Calculations with PET-MAD-S 1.6 in UPET 0.3.1 supply the lattice parameter a and lattice parameter b of the 9 crystals of space group P2/m that contain nitrogen gathered in the following table. The mean atomic mass in the table is not a result of the calculations but follows from the formula.

| crystal | a (Å) | mean atomic mass (u) | b (Å) |
|---|---|---|---|
| HfTiNb2N4 | 5.374 | 58.5 | 3.0933 |
| HfMo3N4 | 4.983 | 65.3 | 2.9309 |
| Zr2HfN2 | 5.660 | 77.8 | 3.2511 |
| Y6ScGaN8 | 5.905 | 47.5 | 3.3752 |
| YSc4BN6 | 5.556 | 30.3 | 3.0834 |
| Ti2NbMoN4 | 5.190 | 42.6 | 2.9995 |
| YSc4AlN6 | 5.525 | 31.6 | 3.1781 |
| Sc5AlN6 | 5.423 | 28.0 | 3.1218 |
| YSc2Al3N6 | 5.524 | 28.7 | 3.0873 |

At the top of the range in lattice parameter b stands Y6ScGaN8 with 3.3752 Å, while HfMo3N4, with 2.9309 Å, sits at the bottom. Broadly, the lattice parameter a and the lattice parameter b move in the same direction: the larger the one, the larger the other, with some exceptions. One exception is YSc4BN6: its lattice parameter a is larger than that of Sc5AlN6 (5.556 Å against 5.423 Å), yet its lattice parameter b, 3.0834 Å, is smaller than that of Sc5AlN6, 3.1218 Å. Whether every one of these crystals can be made is not something these calculations reveal, and some exist only on paper.